**The band gap, energy above the bulk and layer spacing of sheets that contain indium**

The following table holds the band gap, energy above the bulk and layer spacing of 16 sheets that contain indium. Each value was obtained from a PBE+D3(BJ) calculation in VASP.

| crystal | form | band gap (eV) | energy above the bulk (J/m²) | layer spacing (Å) |
|---|---|---|---|---|
| In2BrClO2 | 2 layers | 2.09 | 0.216 | 8.445 |
| YInTe2Cl2 | 2 layers | 1.46 | 0.227 | 6.564 |
| InTeI | 2 layers | 1.16 | 0.277 | 6.850 |
| Ga2In2TeS3 | 2 layers | 1.02 | 0.268 | 8.332 |
| GaIn5Te3Se3 | 2 layers | 0.94 | 0.311 | 8.508 |
| Ga2In2TeSe3 | 2 layers | 0.93 | 0.305 | 8.325 |
| YInSe2S | 2 layers | 0.91 | 0.369 | 9.270 |
| AlInCdS4 | 2 layers | 0.84 | 0.296 | 12.475 |
| In2SbI | 2 layers | 0.47 | 0.250 | 8.815 |
| InSbTe2S | 2 layers | 0.44 | 0.381 | 9.419 |
| NbInP2Br2 | 2 layers | 0.27 | 0.349 | 6.055 |
| InPN2 | 3 layers | 0.00 | 0.390 | 7.196 |
| InBiPCl | 2 layers | 0.00 | 0.703 | 7.706 |
| ZnIn2S4 | 2 layers | 0.00 | 0.670 | 12.338 |
| InSb | 4 layers | 0.00 | 0.870 | 4.805 |
| YInCl2 | 3 layers | 0.00 | 0.261 | 9.026 |

At 12.475 Å, the layer spacing of AlInCdS4 is the largest in the table. At the other end stands InSb, with 4.805 Å. In these data, the energy above the bulk and the layer spacing appear unrelated. A mean layer spacing of 10.367 Å holds for the 5 crystals that contain sulfur. The rest have a mean of 7.481 Å.